# Mean nearest-neighbour distance, density and density of states near the Fermi level in crystals of space group I4/mmm

The values in the following table are the mean nearest-neighbour distance, density and density of states near the Fermi level of 20 crystals of space group I4/mmm. I obtained them from PBEsol calculations carried out in SIESTA. Unlike the other columns, the mean atomic mass comes from the formula and not from any calculation.

| crystal | mean nearest-neighbour distance (Å) | density (g/cm³) | DOS within 0.2 eV of the Fermi level (states/eV per atom) | mean atomic mass (u) |
|---|---|---|---|---|
| CaAu3 | 2.990 | 13.676 | 0.3 | 158 |
| InAu2 | 2.887 | 14.965 | 0.3 | 170 |
| Nb3Au2 | 2.823 | 12.911 | 0.7 | 135 |
| Pd2Pt | 2.737 | 15.470 | 2.0 | 136 |
| W2Mo | 2.729 | 16.387 | 0.5 | 155 |
| CuPt8 | 2.706 | 20.391 | 1.3 | 180 |
| WAs2 | 2.675 | 10.257 | 0.7 | 111 |
| BaMn2As2 | 2.670 | 6.134 | 0.1 | 79 |
| RuMo2 | 2.662 | 10.836 | 1.3 | 98 |
| Al3Mo2 | 2.643 | 5.942 | 0.5 | 55 |
| LaCu2Ge2 | 2.597 | 7.729 | 0.3 | 82 |
| MoSi2 | 2.590 | 6.334 | 0.1 | 51 |
| CaPd2Si2 | 2.566 | 5.977 | 0.5 | 62 |
| Ti3Ru4 | 2.566 | 9.109 | 1.0 | 78 |
| Ti3Co4 | 2.487 | 7.168 | 1.2 | 54 |
| CaCu2P2 | 2.472 | 4.998 | 0.3 | 46 |
| LaFe2Si2 | 2.446 | 6.479 | 0.7 | 61 |
| Sc2Ge2B | 2.253 | 4.459 | 0.6 | 49 |
| La2NiO4 | 2.186 | 6.813 | 0.5 | 57 |
| Sr2CrO4 | 2.077 | 5.449 | 0.4 | 42 |

I see a general tendency for the mean nearest-neighbour distance to be larger in crystals whose mean atomic mass is higher. The tendency does not hold for LaFe2Si2 and MoSi2: with 61 u the mean atomic mass of LaFe2Si2 is higher than the 51 u of MoSi2, while the mean nearest-neighbour distance of LaFe2Si2, 2.446 Å, is smaller than that of MoSi2, 2.590 Å. The mean nearest-neighbour distance ranges from 2.077 Å for Sr2CrO4 to 2.990 Å for CaAu3.